Below are the density of states near the Fermi level and maximum atomic spin moment of 9 crystals that contain iron. They were calculated, not measured. The method was RPBE, and the program was SIESTA. Each crystal structure was first relaxed with PBEsol. The present values were calculated afterwards.

\begin{tabular}{lrrr}
\hline
crystal & structure & DOS within 0.2 eV of the Fermi level (states/eV per atom) & max. spin moment of an atom (μB) \\
\hline
Fe2Co3Ni3 & P4mm & 0.7 & 2.686 \\
FeNi & WC type & 0.8 & 2.510 \\
Mn2Fe3 & Fmmm & 1.2 & 2.149 \\
FeCoNi2B2 & Fmm2 & 0.9 & 1.990 \\
Al2FeRu & P4/mmm & 0.9 & 0.955 \\
MnFePd6 & P4/mmm & 0.7 & 4.023 \\
Ca2FeCuO4 & P4/mmm & 0.3 & 2.964 \\
FeNiB & Fmmm & 0.8 & 1.867 \\
Fe4Co & Fmmm & 0.8 & 2.447 \\
\hline
\end{tabular}

The largest maximum atomic spin moment in the table belongs to MnFePd6, with 4.023 μB. The smallest belongs to Al2FeRu, with 0.955 μB. Crystals with a larger maximum atomic spin moment mostly have a lower density of states near the Fermi level. An exception appears with Mn2Fe3 and FeNiB. With 2.149 μB, Mn2Fe3 has the larger maximum atomic spin moment, while FeNiB has 1.867 μB. The density of states near the Fermi level of Mn2Fe3, 1.2 states/eV per atom, is higher than the 0.8 states/eV per atom of FeNiB.